The elastic constant C11, elastic constant C33, longitudinal speed of sound and density of crystals of space group P6_3mc

Here we summarize PET-OMAD-S calculations in UPET of the elastic constant C11, elastic constant C33, longitudinal speed of sound and density for 9 crystals of space group P6_3mc.

```
crystal	C11 (GPa)	C33 (GPa)	longitudinal speed of sound (km/s)	density (g/cm³)
ZnS	124.46	143.4	5.4	4.208
LiLaGe	98.14	65.1	4.1	5.394
CdHgS2	82.17	93.2	3.6	6.258
Mg2Pd3O8	267.21	133.8	5.9	5.720
NbInC2	221.66	169.4	5.6	6.377
Mg2Pt3O8	294.67	134.1	5.0	8.590
KSnP	56.25	49.3	3.8	3.638
KSnBi	36.09	28.8	2.5	5.396
CsSnP	51.02	55.5	3.3	4.825
```

As a rule, the elastic constant C33 is higher where the elastic constant C11 is higher, with some exceptions. One exception is Mg2Pd3O8, with an elastic constant C11 of 267.21 GPa and an elastic constant C33 of 133.8 GPa, compared with ZnS, with an elastic constant C11 of 124.46 GPa and an elastic constant C33 of 143.4 GPa. Its elastic constant C11 is higher, but its elastic constant C33 is lower. Mg2Pt3O8 and NbInC2 also go against the tendency. The elastic constant C11 of Mg2Pt3O8 is higher (294.67 GPa against 221.66 GPa), but its elastic constant C33 (134.1 GPa) is lower than that of NbInC2 (169.4 GPa). The mean elastic constant C33 is 44.5 GPa for the 3 crystals that contain tin and 123.2 GPa for all others.